The following table gathers 6 oxygen interstitials in crystals that contain lead. For each of them, the maximum shift of a host atom and defect formation energy were obtained by calculation with PBEsol in Quantum ESPRESSO.

```
crystal    crystal structure                            defect  max. shift of a host atom (Å)  defect formation energy (eV)
TiSnPb2O6               I4mm  O interstitial, cell of 31 atoms                          0.586                           3.5
SrGe2PbO6             P4/mmm  O interstitial, cell of 31 atoms                          0.701                           2.2
SrTi2PbO6               Amm2  O interstitial, cell of 31 atoms                          0.840                           1.4
Pb2BrClF2               P4mm  O interstitial, cell of 25 atoms                          0.745                           1.0
ZrTiPb2O6               Pmm2  O interstitial, cell of 31 atoms                          0.678                           0.7
SiGe2Pb                P-4m2  O interstitial, cell of 33 atoms                          0.625                          -2.6
```

If one sorts the table by defect formation energy, the maximum shift of a host atom shows no clear pattern along the list. Of all the crystals in the table, the O interstitial in SrTi2PbO6 has the largest maximum shift of a host atom, 0.840 Å, and the O interstitial in TiSnPb2O6 the smallest, 0.586 Å.

All defects considered here are neutral. Their energies refer to exchange of atoms with the pure elements.